For each of 9 crystals of space group P2_1/m, the file records the mean nearest-neighbour distance and formation energy as calculated with PBEsol using VASP.

```
crystal   mean nearest-neighbour distance (Å)  formation energy (eV/atom)
CdSn2O3                                  2.13                     -1.1634
Ga6Se7                                   2.54                     -0.4266
CdSb2                                    2.96                      0.0646
Pt2SiGe                                  2.44                     -0.6248
Si2GeSb4                                 2.64                      0.3463
Pd2SiGe                                  2.45                     -0.5654
Nb2Se3                                   2.56                     -0.9192
Sb2TeSeS                                 2.75                     -0.2089
Ni2SiGe                                  2.29                     -0.4791
```

CdSb2 has the largest mean nearest-neighbour distance of all entries, at 2.96 Å. At the other end is CdSn2O3, with 2.13 Å. Sorting the table by mean nearest-neighbour distance shows that the formation energy is mostly higher where the mean nearest-neighbour distance is larger, though not in every case. Nb2Se3 and Ni2SiGe go against this tendency. The mean nearest-neighbour distance of Nb2Se3 is larger (2.56 Å compared with 2.29 Å), but its formation energy, at -0.9192 eV/atom, is lower than the -0.4791 eV/atom of Ni2SiGe. For Ni2SiGe 2.29 Å, Pd2SiGe 2.45 Å, Pt2SiGe 2.44 Å, the mean nearest-neighbour distance changes irregularly as the changing element moves down its group.